PBE calculations in SIESTA supplied the maximum atomic spin moment and formation energy of the 11 crystals of space group P6_3/mmc in the following table. A note on the mass column. No calculation is needed for it. It comes from the chemical formula alone.

| crystal | mean atomic mass (u) | max. spin moment of an atom (μB) | formation energy (eV/atom) |
|---|---|---|---|
| YMnSe3 | 76.2 | 3.86 | −1.1268 |
| YMnS3 | 48.0 | 3.74 | −1.4103 |
| YMnO3 | 38.4 | 3.69 | −2.8205 |
| YAlFe3Si | 51.9 | 1.81 | −0.3936 |
| RbNiCl3 | 50.1 | 1.46 | −1.4510 |
| MgVAs2 | 56.3 | 1.01 | −0.3437 |
| NiAuO2 | 71.9 | 0.81 | −0.6026 |
| MgVP2 | 34.3 | 0.78 | −0.5242 |
| NiAgO2 | 49.6 | 0.73 | −0.6577 |
| CsCuCl3 | 60.6 | 0.49 | −1.2933 |
| CsCuBr3 | 87.2 | 0.40 | −1.1376 |

Look at the mean atomic mass and maximum atomic spin moment columns side by side. No clear trend appears in this set.